Using VASP with PBE, we computed the volumes per atom of 15 crystals of space group P4/mmm. The results are listed in the table. The mean atomic mass was not calculated in the runs. It was worked out from the chemical formula.

```
crystal    mean atomic mass (u)  volume per atom (Å³)
AgI2                     120.56                 34.63
Bi4C                     169.59                 28.88
Ho2Sb2N                  117.48                 27.65
B3Bi2Br                   88.38                 25.99
LuGaAs2                   98.63                 22.28
Mg3CdS2                   41.57                 19.07
Ag3Os                    128.46                 16.73
Fe2PbO                    83.72                 16.05
Mn2F                      42.96                 14.48
ZnBe4Se                   30.07                 13.27
Co2Si                     48.65                 11.66
Co3Ru2Si5                 51.94                 11.57
LiSi3N2                   19.87                 11.33
Cu3O                      51.66                 11.14
HfHF3                     47.30                  9.15
```

I found that a larger volume per atom usually went together with a higher mean atomic mass. An exception to this was Mg3CdS2: its volume per atom (19.07 Å³) was larger than that of Co3Ru2Si5 (11.57 Å³), but its mean atomic mass (41.57 u) was lower than that of Co3Ru2Si5 (51.94 u). For the 3 crystals that contain silicon, the mean volume per atom came to 11.52 Å³, compared with 19.94 Å³ for all the others.